The table below lists the band gap, electron affinity and ionisation energy of 18 single layers, as I calculated them with PBE+D3(BJ) in GPAW with local orbitals.

| crystal | band gap (eV) | electron affinity (eV) | ionisation energy (eV) |
|---|---|---|---|
| Sb4Te3S3 | 0.68 | 4.4 | 5.060 |
| LiAuI4 | 0.79 | 5.1 | 5.908 |
| SnSe2 | 0.80 | 5.0 | 5.790 |
| As2Se3 | 0.82 | 4.1 | 4.899 |
| Sb2Te3 | 0.82 | 3.8 | 4.595 |
| Sb2Se3 | 0.86 | 4.1 | 4.965 |
| Bi4TeSe5 | 1.00 | 4.7 | 5.679 |
| GeSnS4 | 1.04 | 5.3 | 6.391 |
| SnS2 | 1.60 | 5.1 | 6.660 |
| InTe | 1.62 | 3.6 | 5.196 |
| InSe | 1.65 | 4.1 | 5.767 |
| ZnPS3 | 2.29 | 3.6 | 5.934 |
| SnO | 3.06 | 2.1 | 5.195 |
| ZnCd2Cl6 | 4.18 | 3.8 | 7.962 |
| MgZnCl4 | 4.80 | 3.2 | 8.039 |
| Mg2ZnCl6 | 5.27 | 3.0 | 8.229 |
| BeCl2 | 6.28 | 1.3 | 7.585 |
| MgCl2 | 6.36 | 2.2 | 8.531 |

Of the crystals listed, MgCl2 has the largest band gap (6.36 eV) and Sb4Te3S3 the smallest band gap (0.68 eV). I find that a larger band gap usually goes with a smaller electron affinity here. The tendency does not hold for GeSnS4 and Sb4Te3S3. The band gap of GeSnS4 is larger (1.04 eV against 0.68 eV), but its electron affinity (5.3 eV) is larger than that of Sb4Te3S3 (4.4 eV). Averaged over the 5 crystals that contain chlorine, the band gap is 5.38 eV. For the rest it is 1.31 eV.